## Computed outward shift of the neighbours, defect formation energy and maximum shift of a host atom across point defects in crystals that contain tantalum

This table covers 6 point defects in crystals that contain tantalum. Their outward shift of the neighbours, defect formation energy and maximum shift of a host atom come from PET-OMAD-S calculations run in UPET 0.3.1.

| crystal | crystal structure | defect | mean outward shift of neighbours (Å) | defect formation energy (eV) | max. shift of a host atom (Å) |
|---|---|---|---|---|---|
| TaNbN2 | P-6m2 | Ta vacancy, cell of 31 atoms | 0.1 | 2.939 | 0.128 |
| TiTa2C3 | Immm | C vacancy (site 2 of 2), cell of 29 atoms | 0.1 | 0.713 | 0.097 |
| TiTa3 | Fm-3m | Ti vacancy, cell of 31 atoms | −0.1 | 2.724 | 0.081 |
| Ta3Ge | Pm-3n | Ge-on-Ta antisite, cell of 32 atoms | 0.0 | 1.340 | 0.101 |
| TaMoN2 | P-6 | Ta vacancy (6-fold site), cell of 35 atoms | 0.1 | 2.253 | 0.107 |
| TaSi3C4 | P3m1 | Ta-on-Si antisite (site 1 of 3), cell of 32 atoms | 0.1 | 2.161 | 0.117 |

- Where the outward shift of the neighbours is larger, the maximum shift of a host atom is usually larger too.
- Compare the C vacancy in TiTa2C3 with the Ge-on-Ta antisite in Ta3Ge: the outward shift of the neighbours is 0.1 Å against 0.0 Å, while the maximum shift of a host atom is 0.097 Å against 0.101 Å, so the C vacancy in TiTa2C3 has the smaller maximum shift of a host atom despite the larger outward shift of the neighbours.
- At 0.128 Å, the maximum shift of a host atom of the Ta vacancy in TaNbN2 is the largest in the set, and at 0.081 Å, that of the Ti vacancy in TiTa3 is the smallest.

Defect energies are for neutral defects and for atoms exchanged with the pure elements.